### Computed values of volume per atom, elastic constant C13, elastic constant C33 and transverse speed of sound for crystals of four elements

The following values of volume per atom, elastic constant C13, elastic constant C33 and transverse speed of sound were computed for 9 crystals of four elements. All calculations were performed with PET-OMAD-S in UPET 0.3.1.

| crystal | volume per atom (Å³) | C13 (GPa) | C33 (GPa) | transverse speed of sound (km/s) |
|---|---|---|---|---|
| Cd4TeSe2S (P3m1) | 28.70 | 34.37 | 83 | 1.645 |
| TiW3C2N2 (P3m1) | 10.12 | 177.16 | 702 | 3.859 |
| HfNbCN (P4/mmm) | 11.25 | 103.56 | 628 | 3.754 |
| B4Sb2AsP (R3m) | 15.13 | 57.69 | 262 | 3.932 |
| HfTaVN3 (P3m1) | 10.13 | 211.32 | 389 | 3.057 |
| Li2NbSbO6 (R-3) | 10.54 | 104.09 | 248 | 4.091 |
| Mg2Zn3Te3Se2 (R3m) | 27.40 | 29.76 | 82 | 1.943 |
| BeHg3SeS3 (R3m) | 23.07 | 48.37 | 127 | 1.440 |
| SrCu2SiS4 (I-42m) | 19.16 | 54.16 | 52 | 2.304 |

The largest volume per atom in the table is found for Cd4TeSe2S, at 28.70 Å³, and the smallest volume per atom for TiW3C2N2, at 10.12 Å³. A tendency can be seen in the table: where the elastic constant C13 is higher, the volume per atom is usually smaller. Exceptions do occur. For Cd4TeSe2S, an elastic constant C13 of 34.37 GPa is found together with a volume per atom of 28.70 Å³, and for Mg2Zn3Te3Se2, an elastic constant C13 of 29.76 GPa together with a volume per atom of 27.40 Å³. Thus Cd4TeSe2S has the higher elastic constant C13, but its volume per atom is larger.